Calculated basal-plane phonon-limited resistivity at 300 K, electron mean free path at 300 K and density of states near the Fermi level of crystals of space group P-6m2 that contain nitrogen

Below you will find 17 crystals of space group P-6m2 that contain nitrogen. Their basal-plane phonon-limited resistivity at 300 K, electron mean free path at 300 K and density of states near the Fermi level were computed with PBEsol in the unnamed plane-wave code.

| crystal | basal-plane phonon-limited resistivity at 300 K (μΩ cm) | electron mean free path at 300 K (nm) | DOS within 0.2 eV of the Fermi level (states/eV per atom) |
|---|---|---|---|
| Zr2HfNbN4 | 94.55 | 4.8 | 0.36 |
| Zr2TiNbN4 | 77.08 | 3.7 | 0.41 |
| HfMo3N4 | 44.49 | 2.6 | 0.50 |
| Nb2Mo3N5 | 42.93 | 2.9 | 0.39 |
| Ti2CN | 41.77 | 7.9 | 0.35 |
| Ti2W3N5 | 40.18 | 5.7 | 0.30 |
| Ta2WCN2 | 37.36 | 6.3 | 0.27 |
| Ti2Ta2VN5 | 35.53 | 4.2 | 0.52 |
| ZrHfNb2N4 | 34.60 | 5.7 | 0.37 |
| Hf3TiN4 | 30.84 | 8.1 | 0.27 |
| Hf2CN | 30.01 | 8.0 | 0.22 |
| Zr2CN | 28.67 | 8.2 | 0.23 |
| V2CN | 28.16 | 5.9 | 0.54 |
| TiMo3N4 | 26.52 | 2.9 | 0.45 |
| TaNb3N4 | 17.91 | 14.5 | 0.19 |
| NbMo2CN2 | 13.46 | 11.3 | 0.29 |
| Nb2VCN2 | 11.79 | 9.3 | 0.41 |

Crystals with a higher density of states near the Fermi level tend to have a shorter electron mean free path at 300 K, though not in every case. Not every pair follows this. For V2CN the density of states near the Fermi level is 0.54 states/eV per atom and the electron mean free path at 300 K is 5.9 nm. For Nb2Mo3N5 they are 0.39 states/eV per atom and 2.9 nm. So the higher density of states near the Fermi level here comes with the longer electron mean free path at 300 K. In the series Ti2CN 0.35 states/eV per atom, Zr2CN 0.23 states/eV per atom, Hf2CN 0.22 states/eV per atom, only one element changes, moving down a group, and the density of states near the Fermi level decreases every time.